### Calculated gap between filled and empty levels and outward shift of the neighbours of point defects in crystals that contain sulfur

The table lists gap between filled and empty levels and outward shift of the neighbours for 8 point defects in crystals that contain sulfur, calculated with PBE in VASP 6.6.1.

```
crystal     crystal structure                                                                       defect  gap between filled and empty levels (eV)  mean outward shift of neighbours (Å)
RbLaS2                   R-3m  La-on-Rb antisite, −2% biaxial strain in the (0001) plane, cell of 28 atoms                                      0.00                                -0.280
MgCd5Te3S3                 Pm                                   S vacancy (next to 4 Cd), cell of 23 atoms                                      1.00                                -0.110
AlGaIn2S6                  R3                            Ga-on-In antisite (site 1 of 2), cell of 30 atoms                                      0.60                                -0.102
WSeS                        –                             S vacancy (site 2 of 3), sheet, cell of 26 atoms                                      1.18                                -0.037
ZnSnS3                    R3c                                                 Zn vacancy, cell of 29 atoms                                      0.00                                 0.009
MgCd5Se3S3               P3m1                            Se-on-Cd antisite (site 4 of 5), cell of 36 atoms                                      0.44                                 0.026
Pb5SeS4                  C2/m                    S-on-Pb antisite (next to 4 S and 2 Se), cell of 30 atoms                                      0.47                                 0.043
PtS2                        –                                    S-on-Pt antisite, sheet, cell of 36 atoms                                      0.89                                 0.055
```

The outward shift of the neighbours spans from -0.280 Å for the La-on-Rb antisite in RbLaS2 to 0.055 Å for the S-on-Pt antisite in PtS2. No clear link between the gap between filled and empty levels and the outward shift of the neighbours appears here. For the 3 entries that contain selenium, the mean outward shift of the neighbours comes to 0.011 Å, compared with -0.086 Å for the rest.